Calculations with HSE06, carried out in the unnamed code, give the band gaps of the 6 crystals of four elements listed below. Structural relaxation had already been done with rVV10, and the calculations use those structures. As for the mean atomic mass, it follows from the formula rather than from the calculations.

| crystal | mean atomic mass (u) | band gap (eV) |
|---|---|---|
| Ge4PbTe4S (R3m) | 104.0 | 1.1 |
| Y3GeSbS7 (P3m1) | 57.1 | 1.7 |
| CrAlCl2O2 (Pmm2) | 30.3 | 3.6 |
| LaTaPb2O6 (Pmm2) | 83.0 | 2.8 |
| LiCoH4O4 (P-1) | 13.4 | 4.4 |
| ScTaPb2O6 (Pmm2) | 73.6 | 3.6 |

- Among these crystals, the largest band gap belongs to LiCoH4O4 (4.4 eV) and the smallest band gap to Ge4PbTe4S (1.1 eV).
- Where the mean atomic mass is higher, the band gap is mostly smaller.
- An exception to the tendency is found in LaTaPb2O6 and Y3GeSbS7, where the mean atomic mass is higher for LaTaPb2O6 (83.0 u versus 57.1 u) while the band gap of LaTaPb2O6 is larger (2.8 eV versus 1.7 eV).